# Data on crystals of three elements: volume per atom, maximum zone-centre phonon frequency without LO shift and density

Calculations with PBE+D3 in SIESTA 5.4.2 provided the volume per atom, maximum zone-centre phonon frequency without LO shift and density for the 12 crystals of three elements in the following table. The mean atomic mass is not a result of the calculations but follows directly from the formula.

\begin{tabular}{lrrrrr}
\hline
crystal & structure & mean atomic mass (u) & volume per atom (Å³) & max. phonon at Γ, no LO shift (cm⁻¹) & density (g/cm³) \\
\hline
Sb2TeSe2 & R-3m & 106 & 29.5 & 191.4 & 5.9 \\
Bi2SeO2 & R-3m & 106 & 20.7 & 317.4 & 8.5 \\
CaCd2Sb2 & P-3m1 & 102 & 28.1 & 170.9 & 6.0 \\
GaInSe2 & R3m & 86 & 27.7 & 267.9 & 5.1 \\
LiSbSe2 & P4/nmm & 72 & 24.2 & 251.3 & 4.9 \\
GaInS2 & P-6m2 & 62 & 24.5 & 336.5 & 4.2 \\
CaMgGe & half-Heusler & 46 & 25.5 & 233.6 & 3.0 \\
Al3As2P & Imm2 & 44 & 22.5 & 422.9 & 3.2 \\
LiAgO & I4/mmm & 44 & 13.3 & 688.9 & 5.4 \\
Al5As3P2 & R3m & 42 & 22.3 & 453.6 & 3.1 \\
Mg3AsP & Pmm2 & 36 & 22.9 & 369.9 & 2.6 \\
MgSiN2 & R3m & 20 & 11.0 & 1043.4 & 3.0 \\
\hline
\end{tabular}

There is a tendency for the maximum zone-centre phonon frequency without LO shift to be lower where the volume per atom is larger. Compared with Bi2SeO2, Al3As2P has the larger volume per atom (22.5 Å³ against 20.7 Å³), but its maximum zone-centre phonon frequency without LO shift, 422.9 cm⁻¹, is higher than the 317.4 cm⁻¹ of Bi2SeO2.